Mean nearest-neighbour distance, minimum direct gap and electron affinity across a set of films that contain oxygen

Each row of the table is one of 21 films that contain oxygen, and the columns give the mean nearest-neighbour distance, minimum direct gap and electron affinity. These numbers were not measured but calculated, with r2SCAN in VASP.

<table>
<tr><th>crystal</th><th>crystal structure</th><th>film</th><th>mean nearest-neighbour distance (Å)</th><th>minimum direct gap (eV)</th><th>electron affinity (eV)</th></tr>
<tr><td>NaNO2(100)</td><td>Imm2</td><td>5.3 Å</td><td>1.54</td><td>2.754</td><td>2.953</td></tr>
<tr><td>Ag2CO3(001)</td><td>P2_1/m</td><td>4.9 Å</td><td>1.56</td><td>2.209</td><td>4.120</td></tr>
<tr><td>MgSiO3(001)</td><td>C2/c</td><td>9.8 Å</td><td>1.68</td><td>3.925</td><td>2.668</td></tr>
<tr><td>HfSiO4(110)</td><td>I4_1/amd</td><td>4.6 Å</td><td>1.72</td><td>4.574</td><td>3.611</td></tr>
<tr><td>Ag2SO4(010)</td><td>Fddd</td><td>5.7 Å</td><td>1.73</td><td>1.944</td><td>4.706</td></tr>
<tr><td>Ga2O3(0001)</td><td>R-3c</td><td>4.5 Å</td><td>1.82</td><td>2.919</td><td>3.438</td></tr>
<tr><td>Cu2O(111)</td><td>Pn-3m</td><td>12.2 Å</td><td>1.84</td><td>0.656</td><td>4.126</td></tr>
<tr><td>ScAl2GaO6(10-10)</td><td>P-3m1</td><td>8.2 Å</td><td>1.86</td><td>3.034</td><td>3.383</td></tr>
<tr><td>AgReO4(001)</td><td>I4_1/a</td><td>11.6 Å</td><td>1.87</td><td>2.358</td><td>5.137</td></tr>
<tr><td>AlInO3(11-20)</td><td>R3c</td><td>5.2 Å</td><td>1.91</td><td>2.133</td><td>4.478</td></tr>
<tr><td>Ta2ZnO6(100)</td><td>P4_2/mnm</td><td>9.5 Å</td><td>1.91</td><td>3.835</td><td>4.277</td></tr>
<tr><td>TaRhO4(110)</td><td>I4_1md</td><td>7.1 Å</td><td>1.92</td><td>0.759</td><td>6.107</td></tr>
<tr><td>Ta2O5(010)</td><td>Cmmm</td><td>6.6 Å</td><td>1.93</td><td>3.441</td><td>3.503</td></tr>
<tr><td>La2ZnNiO6(11-20)</td><td>R-3</td><td>11.0 Å</td><td>1.98</td><td>0.852</td><td>5.529</td></tr>
<tr><td>SnO2(001)</td><td>P4_2/mnm</td><td>6.4 Å</td><td>1.98</td><td>1.360</td><td>5.822</td></tr>
<tr><td>ZrO2(100)</td><td>P4_2/nmc</td><td>7.2 Å</td><td>2.02</td><td>4.015</td><td>2.187</td></tr>
<tr><td>HfO2(001)</td><td>Pbca</td><td>15.1 Å</td><td>2.05</td><td>3.933</td><td>3.676</td></tr>
<tr><td>Sc2O3(0001)</td><td>P-3m1</td><td>11.1 Å</td><td>2.12</td><td>4.498</td><td>2.964</td></tr>
<tr><td>Ba2YNbO6(110)</td><td>Fm-3m</td><td>11.9 Å</td><td>2.16</td><td>2.959</td><td>2.457</td></tr>
<tr><td>LaLuO3(11-20)</td><td>P3m1</td><td>5.6 Å</td><td>2.18</td><td>3.337</td><td>1.160</td></tr>
<tr><td>ZrSeO(100)</td><td>P4/nmm</td><td>5.5 Å</td><td>2.32</td><td>1.152</td><td>3.945</td></tr>
</table>

Among these crystals, the electron affinity is largest for TaRhO4(110), where it reaches 6.107 eV. It is smallest for LaLuO3(11-20), at 1.160 eV. In this table, a larger electron affinity mostly comes with a smaller minimum direct gap. We should read this as a tendency, since not every pair of crystals follows it. We can see an exception when we compare HfSiO4(110) with Ba2YNbO6(110). HfSiO4(110) has the larger electron affinity (3.611 eV against 2.457 eV), and yet its minimum direct gap of 4.574 eV is larger than the 2.959 eV of Ba2YNbO6(110).